## Crystals of space group I-4m2: volume per atom, formation energy and minimum optical phonon frequency

Below you'll find volume per atom, formation energy and minimum optical phonon frequency for 13 crystals of space group I-4m2. These are calculated values. I used MACE 0.3.16 with MACE-MPA-0.

| crystal | volume per atom (Å³) | formation energy (eV/atom) | min. optical phonon at Γ (cm⁻¹) |
|---|---|---|---|
| TiTaO4 | 12.54 | -3.04 | 63.91 |
| Sc3Ta2N3O4 | 12.49 | -2.11 | -241.97 |
| SiSn2PbO8 | 12.69 | -1.63 | -100.60 |
| HfTiS4 | 21.90 | -1.28 | -143.02 |
| LaGaGe | 23.56 | -0.76 | -30.85 |
| SrMnCoAs2 | 18.91 | -0.61 | 98.38 |
| Sc2InBN4 | 11.21 | -0.51 | -504.82 |
| Al2GaSb3 | 29.85 | -0.17 | 59.63 |
| SnBi2Te2S2 | 30.56 | -0.15 | -176.35 |
| GeSb2S4 | 23.43 | -0.14 | -174.09 |
| GeBi2Te4 | 33.89 | -0.11 | -89.49 |
| Ga2GeTe4 | 28.12 | -0.09 | -61.35 |
| PtSiGe | 17.18 | -0.05 | 86.16 |

In this set, volume per atom and minimum optical phonon frequency look unrelated. Of all these crystals, SrMnCoAs2 has the highest minimum optical phonon frequency and Sc2InBN4 the lowest. The values are 98.38 cm⁻¹ and -504.82 cm⁻¹. A minus sign in the phonon table marks an imaginary frequency. Where you see one, the structure is not stable as given.